Calculated volume per atom, minimum optical phonon frequency, longitudinal speed of sound and Debye temperature of crystals of space group Pnma

Calculations with PBEsol in Quantum ESPRESSO 7.5 gave the volume per atom, minimum optical phonon frequency, longitudinal speed of sound and Debye temperature shown below for 15 crystals of space group Pnma.

```
crystal	volume per atom (Å³)	min. optical phonon at Γ (cm⁻¹)	longitudinal speed of sound (km/s)	elastic Debye temperature (K)
MgH2	8.1	132.5	7.8	700.7
TiSi	14.5	170.8	8.3	667.3
CaH2	11.4	127.3	6.9	606.1
ZrSi	17.3	150.3	7.0	530.2
ZrPdSi	16.1	109.9	6.3	470.2
CaF2	12.2	85.0	5.8	436.9
TiPtSi	14.5	78.8	5.8	434.2
ZrPtSi	16.0	80.9	5.7	419.9
HfPtSi	15.8	76.8	5.0	370.5
Ca2Si	26.6	94.7	5.5	353.1
LaGe	25.9	69.6	4.3	275.2
BaH2	17.6	60.6	3.5	250.3
BaCl2	28.4	33.0	3.5	191.7
Ba2Si	36.4	38.6	3.1	169.8
TlAgTe	26.9	24.2	2.6	126.9
```

Of all entries, TiSi has the highest longitudinal speed of sound (8.3 km/s). The lowest belongs to TlAgTe (2.6 km/s). The longitudinal speed of sound and the Debye temperature tend to rise together. Where the longitudinal speed of sound is higher, the Debye temperature is mostly higher. One exception is TiSi against MgH2: TiSi has the higher longitudinal speed of sound (8.3 km/s against 7.8 km/s), yet its Debye temperature is lower (667.3 K against 700.7 K). Series with one element exchanged down a group: TiPtSi 5.8 km/s, ZrPtSi 5.7 km/s, HfPtSi 5.0 km/s. The longitudinal speed of sound falls at each step. Averaged over the 3 crystals that contain barium, the longitudinal speed of sound is 3.4 km/s. Over the remaining crystals it is 5.9 km/s.